How crystals that contain copper differ in densities of states near the Fermi level

Here are 10 crystals that contain copper, with their densities of states near the Fermi level as calculated with optB88-vdW using VASP 6.6.1. These values rest on structures that had already been relaxed with a different method, r2SCAN. The column for mean atomic mass is the exception here: it is read off the formula, not computed.

| crystal | structure | DOS within 0.2 eV of the Fermi level (states/eV per atom) | mean atomic mass (u) |
|---|---|---|---|
| Y4Zn2CuIr | R-3m | 0.57 | 92.8 |
| TiCu2W | P4mm | 1.13 | 89.7 |
| InCu2 | P6_3/mmc | 0.20 | 80.6 |
| Cu7W | Fm-3m | 1.03 | 78.6 |
| Cu5Sn | R32 | 0.28 | 72.7 |
| Sc4Zn2CuIr | R-3m | 0.57 | 70.8 |
| TiNbCu2 | P4mm | 0.59 | 67.0 |
| TiCoCu | Imma | 1.11 | 56.8 |
| Sr2CuWO6 | I4/m | 0.30 | 51.9 |
| Rb2InCuF6 | Fm-3m | 0.46 | 46.3 |

No clear pattern links density of states near the Fermi level and mean atomic mass among these crystals. TiCu2W tops the list for density of states near the Fermi level with 1.13 states/eV per atom, while InCu2 comes last with 0.20 states/eV per atom.